**Films with (10-10) faces and their minimum direct gap, surface energy, electron affinity and mean nearest-neighbour distance**

We calculated the minimum direct gap, surface energy, electron affinity and mean nearest-neighbour distance of 16 films with (10-10) faces with r2SCAN, using VASP. The results are given in the table.

| crystal | crystal structure | film | minimum direct gap (eV) | surface energy (J/m²) | electron affinity (eV) | mean nearest-neighbour distance (Å) |
|---|---|---|---|---|---|---|
| ZnO(10-10) | wurtzite | 5.6 Å | 1.663 | 1.036 | 4.3 | 1.8770 |
| AlN(10-10) | P6_3/mmc | 17.2 Å | 2.331 | 2.089 | 2.4 | 1.8892 |
| ZrSiC2(10-10) | P6_3mc | 5.7 Å | 0.540 | 1.433 | 2.8 | 1.8995 |
| YAuO2(10-10) | P6_3/mmc | 6.1 Å | 3.311 | 0.787 | 2.5 | 2.0525 |
| InN(10-10) | wurtzite | 12.3 Å | 0.349 | 1.438 | 4.9 | 2.1146 |
| MgZn3Cd2S6(10-10) | P31m | 11.7 Å | 2.767 | 0.410 | 3.7 | 2.3452 |
| MgS(10-10) | wurtzite | 7.0 Å | 3.977 | 0.615 | 2.7 | 2.3599 |
| ZnSe(10-10) | P6_3mc | 10.4 Å | 1.929 | 0.497 | 3.9 | 2.3852 |
| Ga6SbAs5(10-10) | P31m | 6.1 Å | 1.386 | 0.643 | 4.5 | 2.4446 |
| Mg3Se2S(10-10) | P-3m1 | 9.8 Å | 1.092 | 1.115 | 3.4 | 2.4966 |
| GaSb(10-10) | wurtzite | 15.2 Å | 0.825 | 0.482 | 4.0 | 2.6315 |
| MgTe(10-10) | P6_422 | 14.2 Å | 2.169 | 0.420 | 3.9 | 2.7679 |
| CdTe(10-10) | wurtzite | 4.0 Å | 2.143 | 0.222 | 3.4 | 2.7708 |
| HgTe(10-10) | wurtzite | 8.0 Å | 0.956 | 0.112 | 4.2 | 2.7744 |
| InSb(10-10) | wurtzite | 15.9 Å | 0.651 | 0.383 | 4.1 | 2.8163 |
| CsCaBr3(10-10) | P6_3/mmc | 6.7 Å | 5.068 | 0.086 | 1.4 | 3.0379 |

- The mean nearest-neighbour distance ranges from 1.8770 Å for ZnO(10-10) to 3.0379 Å for CsCaBr3(10-10).
- The surface energy tends to be lower in crystals whose mean nearest-neighbour distance is larger.
- Mg3Se2S(10-10) and MgZn3Cd2S6(10-10) go against this tendency. The mean nearest-neighbour distance of Mg3Se2S(10-10) is larger (2.4966 Å against 2.3452 Å), yet its surface energy is higher (1.115 J/m² against 0.410 J/m²).
- ZnO(10-10) and AlN(10-10) are close in mean nearest-neighbour distance (1.8770 Å, 1.8892 Å) but not in surface energy (1.036 J/m², 2.089 J/m²).